## Computed distance to the site's neighbours, density of states near the Fermi level and change in volume per atom of vanadium-doped crystals

The table lists 12 vanadium-doped crystals together with their distance to the site's neighbours, density of states near the Fermi level and change in volume per atom. All values were calculated with HISS in the unnamed plane-wave code.

\begin{tabular}{lrrrrr}
\hline
crystal & crystal structure & defect & mean distance to neighbours (Å) & DOS within 0.4 eV of the Fermi level (states/eV per atom) & change in volume (\%) \\
\hline
TiCr2 & cubic Laves & V-doped, cell of 24 atoms & 2.808 & 0.343 & -1.01 \\
NbCr2 & cubic Laves & V-doped, cell of 24 atoms & 2.469 & 0.518 & 0.62 \\
WB2 & P6\_3/mmc & V-doped, cell of 48 atoms & 2.283 & 0.205 & -0.65 \\
TaMoN & P4/nmm & V-doped, cell of 24 atoms & 2.191 & 0.219 & -1.17 \\
MoSi2 & I4/mmm & V-doped, cell of 27 atoms & 2.552 & 0.148 & -0.72 \\
Ta3Au & Pm-3n & V-doped, cell of 32 atoms & 3.012 & 0.708 & -0.54 \\
Al & I4/mmm & V-doped, cell of 36 atoms & 2.762 & 0.335 & -1.00 \\
Al5Mo & P6\_322 & V-doped, cell of 36 atoms & 2.747 & 0.139 & -0.29 \\
Pd & fcc & V-doped, cell of 27 atoms & 2.692 & 1.001 & -0.71 \\
NbRu3 & Cu3Au type & V-doped, cell of 32 atoms & 2.637 & 0.772 & -0.87 \\
Ti2AlC & P6\_3/mmc & V-doped, cell of 32 atoms & 2.004 & 0.259 & -1.11 \\
Ti5Si3 & P6\_3/mcm & V-doped, cell of 48 atoms & 2.541 & 0.370 & -0.65 \\
\hline
\end{tabular}

The change in volume per atom is largest for V-doped NbCr2 (0.62 %) and smallest for V-doped TaMoN (-1.17 %). We find no clear trend connecting distance to the site's neighbours and change in volume per atom for these crystals.